The table summarizes r2SCAN results from VASP 6.6.1 for the defect formation energy and maximum shift of a host atom of 11 point defects in crystals that contain nitrogen.

\begin{tabular}{lrrrr}
\hline
crystal & crystal structure & defect & defect formation energy (eV) & max. shift of a host atom (Å) \\
\hline
Hf3CN2 & C2/m & N-on-C antisite, cell of 24 atoms & -1.36 & 0.025 \\
HfTi3C2N2 & P4/mmm & Hf-on-Ti antisite (next to 4 C and 2 N), cell of 32 atoms & -0.08 & 0.042 \\
Nb2CN & R-3m & C-on-N antisite, cell of 28 atoms & 1.12 & 0.047 \\
HfMoN2 & P-6m2 & N vacancy (next to 3 Hf and 3 Mo), cell of 31 atoms & 1.30 & 0.200 \\
GaAlN2 & R3m & Ga-on-Al antisite, cell of 28 atoms & 1.97 & 0.056 \\
ZrNbCN & R3m & Nb vacancy, cell of 27 atoms & 3.43 & 0.138 \\
Zr2Ti3N5 & C2/m & N vacancy (next to 2 Ti and 4 Zr), cell of 29 atoms & 3.45 & 0.061 \\
TiTaWN3 & P3m1 & O interstitial, cell of 25 atoms & 3.58 & 0.630 \\
Al6P5N & P31m & Al vacancy (site 1 of 3), cell of 35 atoms & 5.50 & 0.367 \\
Si5GeN8 & Cc & N vacancy (site 4 of 8), cell of 27 atoms & 5.79 & 0.207 \\
Al5InN6 & R3 & Al vacancy (site 2 of 3), cell of 23 atoms & 9.58 & 0.219 \\
\hline
\end{tabular}

The maximum shift of a host atom and the defect formation energy tend to rise together, with a larger maximum shift of a host atom generally accompanied by a higher defect formation energy. Still, there are departures from the trend, such as the N vacancy in HfMoN2 and the N vacancy in Zr2Ti3N5. Here the N vacancy in HfMoN2 has the larger maximum shift of a host atom, at 0.200 Å against 0.061 Å, while its defect formation energy is lower, at 1.30 eV against 3.45 eV.

On average, the maximum shift of a host atom comes to 0.063 Å for the 4 crystals that contain carbon and to 0.249 Å for the others. Among these crystals, the O interstitial in TiTaWN3 has the largest maximum shift of a host atom at 0.630 Å, while the N-on-C antisite in Hf3CN2 has the smallest at 0.025 Å.

All defects considered here are neutral. Their energies are for atoms exchanged with the pure elements.